**Calculated formation energy, mean nearest-neighbour distance and density of crystals of space group P-4m2 that contain germanium**

This table covers 12 crystals of space group P-4m2 that contain germanium. Their formation energy, mean nearest-neighbour distance and density were obtained from calculations with r2SCAN in VASP.

| crystal | formation energy (eV/atom) | mean nearest-neighbour distance (Å) | density (g/cm³) |
|---|---|---|---|
| Si14GePb | 0.089 | 2.38 | 3.29 |
| Hf4SiGeSn2O16 | −2.895 | 1.86 | 7.52 |
| Zr2NiPtGe2 | −0.980 | 2.57 | 8.85 |
| Ge3Pb | 0.171 | 2.56 | 6.51 |
| Ca3Hf3Ge2C2 | −0.347 | 2.45 | 7.00 |
| Si5Ge6Sn | 0.054 | 2.43 | 4.27 |
| Hf4Ti2SiGeO16 | −3.358 | 1.80 | 6.97 |
| SiGe2Sn | 0.073 | 2.49 | 4.88 |
| Ti2NiPtGe2 | −0.848 | 2.48 | 8.45 |
| ZnGeAs2 | −0.205 | 2.44 | 5.30 |
| Hf2NiPtGe2 | −0.935 | 2.56 | 11.77 |
| Ca3LaGe8 | −0.526 | 2.67 | 4.91 |

The density is highest for Hf2NiPtGe2, with 11.77 g/cm³, and lowest for Si14GePb, with 3.29 g/cm³. Where the density is higher, the formation energy is usually lower.

Ge3Pb has a higher density than Si5Ge6Sn (6.51 g/cm³ against 4.27 g/cm³), yet its formation energy is higher, at 0.171 eV/atom against 0.054 eV/atom. Of the entries, 3 contain nickel. Their density averages 9.69 g/cm³, against 5.63 g/cm³ for the others. Although their density is almost equal (7.00 g/cm³ for Ca3Hf3Ge2C2, 6.97 g/cm³ for Hf4Ti2SiGeO16), the two crystals differ markedly in formation energy, with −0.347 eV/atom and −3.358 eV/atom. In the series Ti2NiPtGe2 8.45 g/cm³, Zr2NiPtGe2 8.85 g/cm³, Hf2NiPtGe2 11.77 g/cm³, where one element moves down its group of the periodic table, the density rises at each step.